The table lists the formation energy and minimum direct gap of 10 crystals that contain calcium, which we calculate with PBEsol in VASP.

```
crystal        structure  formation energy (eV/atom)  minimum direct gap (eV)
SrCa2F6           I4/mmm                       -3.95                     7.12
Cs2CaCl4          I4/mmm                       -2.25                     5.22
Ca3HfSnO7           I4mm                       -2.83                     3.50
CaHfAl2O6          I-42m                       -3.18                     3.09
Ca2LaTaO6           Pmm2                       -3.00                     2.59
Ca3P2              P-3m1                       -1.13                     1.65
CaLi4N2         I4_1/amd                       -0.56                     1.57
Ca2MgBi2H4O10        P-1                       -1.63                     1.49
CaZn3O4              R3m                       -1.77                     0.98
Ca6P2TeC          P4/mmm                       -0.36                     0.16
```

- Crystals with a higher formation energy tend to have a smaller minimum direct gap, although the trend is not strict.
- The tendency does not hold for Cs2CaCl4 and CaHfAl2O6. With a formation energy of -2.25 eV/atom, Cs2CaCl4 exceeds CaHfAl2O6 (-3.18 eV/atom) in this respect, but its minimum direct gap of 5.22 eV is larger than that of CaHfAl2O6, which is 3.09 eV.
- With -0.36 eV/atom, Ca6P2TeC tops the table in formation energy, and SrCa2F6 comes last with -3.95 eV/atom.